### Gap between filled and empty levels, maximum shift of a host atom and outward shift of the neighbours for a set of point defects in crystals that contain germanium

The table below lists the gap between filled and empty levels, maximum shift of a host atom and outward shift of the neighbours of 8 point defects in crystals that contain germanium, calculated with PBEsol in VASP.

```
crystal    crystal structure                                                     defect  gap between filled and empty levels (eV)  max. shift of a host atom (Å)  mean outward shift of neighbours (Å)
GeO2                  P3_121                                O vacancy, cell of 26 atoms                                     3.155                           0.36                                 −0.28
MgGeCS                  Pmm2                                S vacancy, cell of 31 atoms                                     0.592                           0.21                                 −0.07
Si2GeSnO8               C2/m  O vacancy (next to 1 Ge, 1 Si and 1 Sn), cell of 35 atoms                                     2.740                           0.23                                 −0.05
SiGe2                   Imm2         Si-on-Ge antisite (next to 4 Ge), cell of 30 atoms                                     0.514                           0.04                                 −0.04
TiGeO4                  Cmmm                        Ge-on-Ti antisite, cell of 24 atoms                                     1.494                           0.04                                 −0.03
Si2GeSn                P-4m2                        Ge-on-Si antisite, cell of 32 atoms                                     0.060                           0.04                                  0.04
SiGeSn2                  R3m                        Sn-on-Si antisite, cell of 28 atoms                                     0.017                           0.17                                  0.16
Si14GeSn               P-4m2          Sn-on-Si antisite (site 1 of 4), cell of 32 atoms                                     0.134                           0.17                                  0.17
```

The outward shift of the neighbours ranges from −0.28 Å for the O vacancy in GeO2 to 0.17 Å for the Sn-on-Si antisite in Si14GeSn. In most cases, the crystal with the larger outward shift of the neighbours has the smaller gap between filled and empty levels. Compare the O vacancy in Si2GeSnO8 and the S vacancy in MgGeCS: the O vacancy in Si2GeSnO8 has a larger outward shift of the neighbours, −0.05 Å against −0.07 Å, and still its gap between filled and empty levels of 2.740 eV is larger than the 0.592 eV of the S vacancy in MgGeCS. Averaged over the 4 crystals that contain tin, the outward shift of the neighbours is 0.08 Å. For the rest it is −0.11 Å.